Using the unnamed code, the mean nearest-neighbour distance, density of states near the Fermi level, work function and surface energy of 9 films with (001) faces were calculated with r2SCAN. The results are set out in the table below.

| crystal | crystal structure | film | mean nearest-neighbour distance (Å) | DOS within 0.2 eV of the Fermi level (states/eV per atom) | work function (eV) | surface energy (J/m²) |
|---|---|---|---|---|---|---|
| Ti(001) | fcc | 10.1 Å | 2.7996 | 1.865 | 3.97 | 1.75 |
| Pt(001) | fcc | 7.9 Å | 2.7439 | 1.693 | 5.70 | 2.06 |
| CaRu4Sn6(001) | I-42m | 14.7 Å | 2.6709 | 0.677 | 4.66 | 1.48 |
| TiSe(001) | Pnma | 9.4 Å | 2.5444 | 0.758 | 3.98 | 1.11 |
| Al2Cu2Pt(001) | C2/m | 8.9 Å | 2.4631 | 0.290 | 3.75 | 1.63 |
| TiSi(001) | Pnma | 9.9 Å | 2.4556 | 0.769 | 4.12 | 2.58 |
| NiPdGe(001) | P4/nmm | 12.4 Å | 2.4237 | 0.198 | 4.39 | 1.18 |
| Al2CoNi(001) | P2_1 | 9.1 Å | 2.3595 | 0.568 | 4.45 | 2.71 |
| NiPdSi2(001) | P2_1/m | 5.9 Å | 2.3024 | 0.500 | 4.64 | 1.79 |

There is a tendency for mean nearest-neighbour distance and density of states near the Fermi level to go together: a larger mean nearest-neighbour distance generally comes with a higher density of states near the Fermi level. The tendency has exceptions. One is CaRu4Sn6(001), which has a larger mean nearest-neighbour distance than TiSi(001) (2.6709 Å against 2.4556 Å) but a density of states near the Fermi level of 0.677 states/eV per atom, lower than the 0.769 states/eV per atom of TiSi(001). Likewise, Al2Cu2Pt(001) and Al2CoNi(001) do not follow the pattern. The mean nearest-neighbour distance of Al2Cu2Pt(001) is larger than that of Al2CoNi(001) (2.4631 Å and 2.3595 Å respectively), whereas its density of states near the Fermi level is lower (0.290 states/eV per atom against 0.568 states/eV per atom).